## The formation energy, band gap, volume per atom and density of crystals of space group Pm that contain selenium as calculated

The table below lists 12 crystals of space group Pm that contain selenium together with their formation energy, band gap, volume per atom and density, all of which were calculated with rVV10 in the unnamed code.

| crystal | formation energy (eV/atom) | band gap (eV) | volume per atom (Å³) | density (g/cm³) |
|---|---|---|---|---|
| Hg6Sn2Te3Se5 | −0.14 | 0.00 | 27.55 | 8.36 |
| Hg3SnTe2Se2 | −0.14 | 0.00 | 28.31 | 8.31 |
| Ta2Mo2Te7Se | −0.26 | 0.00 | 26.51 | 7.97 |
| Pb4TeSeSO | −0.62 | 0.88 | 29.99 | 7.50 |
| PtMo3Te4Se4 | −0.23 | 0.00 | 24.33 | 7.45 |
| Sn2Pb6Te3Se5 | −0.47 | 0.23 | 32.07 | 7.31 |
| Cd6Sn2Te3Se5 | −0.40 | 0.00 | 27.02 | 6.49 |
| Sn4Te2SeS | −0.38 | 0.57 | 31.22 | 5.59 |
| Th2SeS5 | −1.64 | 1.40 | 26.85 | 5.44 |
| Sn4TeSeSO | −0.60 | 0.25 | 28.13 | 5.38 |
| Ge4TeSeSO | −0.42 | 0.38 | 23.99 | 4.72 |
| Ge4SeS3 | −0.39 | 1.17 | 22.91 | 4.22 |

Crystals with a larger band gap tend to have a lower formation energy, although this is a tendency rather than a strict rule. A counterexample is provided by Ge4SeS3, whose band gap of 1.17 eV is larger than the 0.25 eV of Sn4TeSeSO, while its formation energy (−0.39 eV/atom) is nevertheless higher than the −0.60 eV/atom of Sn4TeSeSO. Averaged over the 6 crystals that contain sulfur, the band gap comes to 0.77 eV. The remaining crystals give a mean of 0.04 eV.